### Calculated effective hole mass, effective electron mass and elastic constant C13 of crystals of four elements

The table below holds the effective hole mass, effective electron mass and elastic constant C13 of 8 crystals of four elements. All values were calculated with optB88-vdW in CP2K.

\begin{tabular}{lrrrr}
\hline
crystal & structure & hole mass (mₑ) & electron mass (mₑ) & C13 (GPa) \\
\hline
AlGa2As2P & I-4m2 & 0.14 & 0.1 & 46.1 \\
AlInAsP & P3m1 & 0.14 & 0.1 & 31.0 \\
Zn3HgSeS3 & P3m1 & 0.27 & 0.1 & 40.1 \\
BiSbTeSe2 & R3m & 0.17 & 0.1 & 22.2 \\
SnBiSbTe4 & R3m & 0.11 & 0.1 & 21.2 \\
Al3BAs2P2 & P3m1 & 0.28 & 0.1 & 35.8 \\
WMoTe2Se2 & P-6m2 & 1.08 & 0.5 & 11.2 \\
CsKHCl & P4mm & 1.30 & 0.8 & 6.6 \\
\hline
\end{tabular}

Crystals with a larger effective electron mass tend to have a lower elastic constant C13.